## Crystals with the Heusler structure that contain mercury and their calculated density and lattice parameter a

The table gives the density and lattice parameter a calculated for 10 crystals with the Heusler structure that contain mercury. The calculations were performed with VASP 6.6.1 at the PBE level. The values of the mean atomic mass follow from the formula of each crystal and are not computed quantities.

```
crystal  density (g/cm³)  mean atomic mass (u)  a (Å)
ZrCu2Hg           10.552                   105  6.413
CdFe2Hg           10.545                   106  6.443
LiErHg2           10.319                   144  7.181
LiGdHg2           10.100                   141  7.191
LiSmHg2            9.292                   140  7.363
Ti2CdHg            8.978                   102  6.712
Eu2InHg            8.527                   155  7.843
Eu2AlHg            7.773                   133  7.687
Y2ZnHg             7.503                   111  7.324
Sr2CdHg            6.135                   122  8.086
```

A larger lattice parameter a is generally accompanied by a lower density, although the trend is not strict. This tendency does not hold for LiGdHg2 and Ti2CdHg. Although LiGdHg2 has the larger lattice parameter a of the two (7.191 Å against 6.712 Å), its density, 10.100 g/cm³, is higher than that of Ti2CdHg, 8.978 g/cm³. The lattice parameter a ranges from 6.413 Å for ZrCu2Hg to 8.086 Å for Sr2CdHg.